### Calculated maximum gap near the Fermi level, substitution energy and distance to the site's neighbours of antimony-doped crystals that contain carbon

Listed below are 10 antimony-doped crystals that contain carbon together with their maximum gap near the Fermi level, substitution energy and distance to the site's neighbours, as calculated with r2SCAN in VASP 6.6.1.

```json
[
  {"crystal": "C", "crystal structure": "diamond", "defect": "Sb-doped, cell of 32 atoms", "max. gap near the Fermi level (eV)": 3.675, "substitution energy (eV)": 14.914, "mean distance to neighbours (Å)": 1.9275},
  {"crystal": "SiC", "crystal structure": "P6_3mc", "defect": "Sb-doped, cell of 32 atoms", "max. gap near the Fermi level (eV)": 2.516, "substitution energy (eV)": 5.223, "mean distance to neighbours (Å)": 2.0648},
  {"crystal": "Si7SnC8", "crystal structure": "F-43m", "defect": "Sb-doped, cell of 32 atoms", "max. gap near the Fermi level (eV)": 1.776, "substitution energy (eV)": 4.016, "mean distance to neighbours (Å)": 2.1031},
  {"crystal": "Al4SeC2S", "crystal structure": "I-4", "defect": "Sb-doped, cell of 64 atoms", "max. gap near the Fermi level (eV)": 0.927, "substitution energy (eV)": 3.895, "mean distance to neighbours (Å)": 2.5812},
  {"crystal": "TiSi4C5", "crystal structure": "R3m", "defect": "Sb-doped, cell of 40 atoms", "max. gap near the Fermi level (eV)": 1.707, "substitution energy (eV)": 3.544, "mean distance to neighbours (Å)": 2.0729},
  {"crystal": "GeC", "crystal structure": "R3m", "defect": "Sb-doped, cell of 30 atoms", "max. gap near the Fermi level (eV)": 2.152, "substitution energy (eV)": 3.477, "mean distance to neighbours (Å)": 2.1226},
  {"crystal": "GeSiC2", "crystal structure": "P-4m2", "defect": "Sb-doped, cell of 32 atoms", "max. gap near the Fermi level (eV)": 1.668, "substitution energy (eV)": 3.143, "mean distance to neighbours (Å)": 2.0911},
  {"crystal": "Si5Ge2SnC4", "crystal structure": "R3", "defect": "Sb-doped, cell of 24 atoms", "max. gap near the Fermi level (eV)": 0.388, "substitution energy (eV)": 1.901, "mean distance to neighbours (Å)": 2.5029},
  {"crystal": "GeCS4", "crystal structure": "I-4", "defect": "Sb-doped, cell of 30 atoms", "max. gap near the Fermi level (eV)": 0.940, "substitution energy (eV)": 1.562, "mean distance to neighbours (Å)": 2.5467},
  {"crystal": "SnC7", "crystal structure": "P-43m", "defect": "Sb-doped, cell of 32 atoms", "max. gap near the Fermi level (eV)": 1.045, "substitution energy (eV)": 1.422, "mean distance to neighbours (Å)": 1.9406}
]
```

Crystals with a larger maximum gap near the Fermi level mostly show a higher substitution energy too, even if a few do not follow this pattern. One exception is Sb-doped GeSiC2: its maximum gap near the Fermi level of 1.668 eV is larger than that of Sb-doped Al4SeC2S (0.927 eV), but its substitution energy, 3.143 eV, is lower than the 3.895 eV of Sb-doped Al4SeC2S. The substitution energy spans a range from 1.422 eV for Sb-doped SnC7 to 14.914 eV for Sb-doped C.

Defect energies are for neutral defects, with atoms exchanged with the pure elements.